Table of net spin moment per atom, density of states near the Fermi level and degree of spin polarisation near the Fermi level for crystals that contain nickel

We calculate the net spin moment per atom, density of states near the Fermi level and degree of spin polarisation near the Fermi level of 12 crystals that contain nickel with PW91 in FLEUR MaX-R8.1, and the table below gives the results. We relax the crystal structures with PBEsol before these calculations.

```
crystal      structure  net moment per atom (μB)  DOS within 0.2 eV of the Fermi level (states/eV per atom)  degree of spin polarisation (%)
MnCoNi6         P4/mmm                      1.09                                                        1.1                               61
CdNi2Ru        Heusler                      0.54                                                        1.3                               56
MnNi3       Cu3Au type                      1.13                                                        1.1                               12
VNi2Sn         Heusler                      0.20                                                        1.2                               49
Fe2NiRu         P4/mmm                      1.29                                                        1.2                               11
MnFeNi5Pd       P4/mmm                      1.20                                                        0.7                               37
MnNi3PdPt3        P4mm                      0.66                                                        1.3                                3
Fe3Co4Ni          Amm2                      1.78                                                        1.0                               51
CoNi6Pt         P4/mmm                      0.72                                                        1.4                               72
NdNi2Si2        I4/mmm                      0.68                                                        3.3                               75
GdAl3Ni           I4mm                      1.43                                                        0.5                               12
Fe2CoNi4Pd        Pmmm                      1.28                                                        0.6                               51
```

Crystals with a larger net spin moment per atom mostly have a lower density of states near the Fermi level. The tendency does not hold for CoNi6Pt and VNi2Sn. Although CoNi6Pt has the larger net spin moment per atom of the two, 0.72 μB against 0.20 μB, its density of states near the Fermi level of 1.4 states/eV per atom is higher than the 1.2 states/eV per atom of VNi2Sn. The comparison of Fe2NiRu with MnCoNi6 gives a further exception. Although Fe2NiRu has the larger net spin moment per atom, with 1.29 μB against 1.09 μB, its density of states near the Fermi level (1.2 states/eV per atom) is higher than the value for MnCoNi6 (1.1 states/eV per atom). The net spin moment per atom is largest for Fe3Co4Ni, at 1.78 μB, and smallest for VNi2Sn, at 0.20 μB. For the remaining crystals the mean net spin moment per atom is 0.81 μB, while for the 4 that contain iron it is 1.39 μB.